Listed here are the substitution energy and distance to the site's neighbours of 16 point defects in crystals that contain magnesium. Each value was computed with PET-OMat-S in UPET 0.3.1.

```
crystal,crystal structure,defect,substitution energy (eV),mean distance to neighbours (Å)
LiMgP,half-Heusler,"Se-doped, cell of 48 atoms",-0.71,2.7260
LaMgGa,P-62m,"Sn-doped, cell of 27 atoms",-0.59,3.3159
BaMg2Al2,Cm,"Hg-doped, cell of 30 atoms",-0.39,2.9165
MgCuBi,half-Heusler,"Sn-doped, cell of 24 atoms",-0.31,2.6901
MgRh6As4,P-6m2,"Pt-doped, cell of 33 atoms",0.36,2.5786
Mg2ZnCu3,R-3m,"Li-doped, cell of 24 atoms",0.44,2.4826
MgAg3,I4/mmm,"Cu-doped, cell of 32 atoms",1.00,2.8890
Mg4PbAs2P2,P4/mmm,"Si-doped, cell of 36 atoms",1.01,3.1132
Mg2Zn2Te3Se,Pm,"Sb-doped, +2% biaxial strain in the (001) plane, cell of 32 atoms",1.97,2.6989
MgCdSeS,R3m,"P-doped, cell of 28 atoms",2.12,2.5009
Mg2Cd2Te3Se,Amm2,"Bi-doped, cell of 32 atoms",2.29,2.8662
Mg2WB6,P6/mmm,"Cd-doped, cell of 36 atoms",2.34,2.5809
MgSiN2,Pna2_1,"Na-doped, cell of 32 atoms",2.78,2.2869
MgAl2O4,R3m,"Si-doped, cell of 28 atoms",3.71,1.9207
Mg2SiSnN4,I-4,"C-doped, cell of 40 atoms",3.72,1.8334
MgAlGaO4,Imma,"Na-doped, cell of 28 atoms",4.45,2.1282
```

At 3.3159 Å, the distance to the site's neighbours of Sn-doped LaMgGa is the largest here. The distance to the site's neighbours of C-doped Mg2SiSnN4, 1.8334 Å, is the smallest. The distance to the site's neighbours and the substitution energy tend to run opposite. A larger distance to the site's neighbours usually comes with a lower substitution energy.

One exception is Bi-doped Mg2Cd2Te3Se against Pt-doped MgRh6As4. Bi-doped Mg2Cd2Te3Se has the larger distance to the site's neighbours (2.8662 Å against 2.5786 Å), but its substitution energy is higher: 2.29 eV against 0.36 eV. Si-doped Mg4PbAs2P2 and Se-doped LiMgP break the tendency too. Si-doped Mg4PbAs2P2 has the larger distance to the site's neighbours, 3.1132 Å against 2.7260 Å. Yet its substitution energy is higher: 1.01 eV against -0.71 eV. Sn-doped MgCuBi and Sb-doped Mg2Zn2Te3Se nearly match in distance to the site's neighbours, at 2.6901 Å and 2.6989 Å. They differ clearly in substitution energy, at -0.31 eV and 1.97 eV.